### Table of distance to the site's neighbours and change in volume per atom for point defects in crystals that contain germanium

The table lists 11 point defects in crystals that contain germanium together with their distance to the site's neighbours and change in volume per atom, as calculated with PBE in CP2K.

```
crystal   crystal structure                                          defect  mean distance to neighbours (Å)  change in volume (%)
Si2GeC                 P3m1                                         11.1% N                            2.089                 0.481
GeO2               P4_2/mnm  25% F, −1.6% biaxial strain in the (001) plane                            2.094                11.252
Si4Ge7Sn               P3m1                       P-doped, cell of 36 atoms                            2.478                 0.610
Si9Ge7                 P3m1                                        4.76% As                            2.488                 0.238
SiGe4                 I-4m2                                        12.5% Al                            2.517                 0.939
Si5GeSn4                R3m                                           20% P                            2.521                 0.414
Ge                 P6_3/mmc                                        3.12% In                            2.610                 1.518
MoGe2                  Pnma                                         12.5% W                            2.700                -0.019
SiGe3                   R3m                      Bi-doped, cell of 28 atoms                            2.748                 3.545
Si2GeSn                P3m1                                          25% Bi                            2.779                 2.385
GeSnTeS                 R3m                                           25% P                            2.840                -3.027
```

The distance to the site's neighbours ranges from 2.089 Å for Si2GeC with 11.1% N up to 2.840 Å for GeSnTeS with 25% P. Knowing the distance to the site's neighbours of a crystal in this table tells us little about its change in volume per atom. With a distance to the site's neighbours of 2.089 Å for Si2GeC with 11.1% N and 2.094 Å for GeO2 with 25% F, the two are close, yet the change in volume per atom is 0.481 % for Si2GeC with 11.1% N and 11.252 % for GeO2 with 25% F.